We ran MACE-MPA-0 calculations in MACE 0.3.16 for 16 crystals of space group Pmc2_1, and the table gives their volume per atom, formation energy and density.

| crystal | volume per atom (Å³) | formation energy (eV/atom) | density (g/cm³) |
|---|---|---|---|
| La2Te2BrCl | 29.65 | −1.9752 | 6.05 |
| GaAlAs2 | 23.64 | −0.4201 | 4.33 |
| AlGaAsP | 22.21 | −0.4682 | 3.79 |
| SiGe | 21.74 | 0.0108 | 3.85 |
| TaNbCu2S6 | 20.66 | −0.7445 | 4.77 |
| ScNbSiGe | 17.04 | −0.5979 | 5.81 |
| HfTiSi2 | 16.00 | −0.7731 | 7.33 |
| PdPtSi2 | 14.98 | −0.6171 | 9.91 |
| NiRuGe2 | 14.40 | −0.2822 | 8.80 |
| NiIrSiGe | 14.09 | −0.4175 | 10.36 |
| AlBAsN | 13.11 | −0.4452 | 4.01 |
| InAlN2 | 13.03 | −0.6843 | 5.41 |
| Ta2NbC3 | 12.29 | −0.1269 | 11.05 |
| CoNiSi2 | 11.86 | −0.5347 | 6.08 |
| ZnAlNO | 11.35 | −1.5790 | 4.48 |
| FeCoB2 | 7.74 | −0.3722 | 7.32 |

For the formation energy, the two ends of the table are La2Te2BrCl at −1.9752 eV/atom and SiGe at 0.0108 eV/atom. In this table, the formation energy and the volume per atom are not related in any clear way. Compare GaAlAs2 and NiIrSiGe. Their formation energies are nearly equal (−0.4201 eV/atom against −0.4175 eV/atom), yet the volume per atom of GaAlAs2 is 23.64 Å³ and that of NiIrSiGe is 14.09 Å³.